# Computed values of formation energy and volume per atom, crystals of four elements

This table holds the calculated formation energy and volume per atom of 7 crystals of four elements. The calculations were done in VASP 6.6.1 at the r2SCAN level. The column with the mean atomic mass needs no calculation, since the formula alone determines it.

| crystal | formation energy (eV/atom) | volume per atom (Å³) | mean atomic mass (u) |
|---|---|---|---|
| TaNbB2O8 (I-4m2) | -2.85 | 9.0 | 35.29 |
| Ti2VCN2 (I4mm) | -1.43 | 9.4 | 31.12 |
| Sr3Zr2PbO9 (P4/mmm) | -3.01 | 14.6 | 53.10 |
| CaZnIN (R3m) | -0.73 | 19.5 | 61.59 |
| CuAg3Ge2S6 (P1) | -0.31 | 21.1 | 60.40 |
| Al3In2Sb2As3 (R3m) | -0.36 | 27.6 | 77.89 |
| CaMgPb2P4 (I-4) | -0.27 | 28.7 | 75.33 |

Crystals with a higher mean atomic mass mostly have a larger volume per atom as well. An exception: TaNbB2O8 has a mean atomic mass of 35.29 u and Ti2VCN2 one of 31.12 u, so the mean atomic mass of TaNbB2O8 is higher. Even so, the volume per atom of TaNbB2O8 (9.0 Å³) is smaller than that of Ti2VCN2 (9.4 Å³).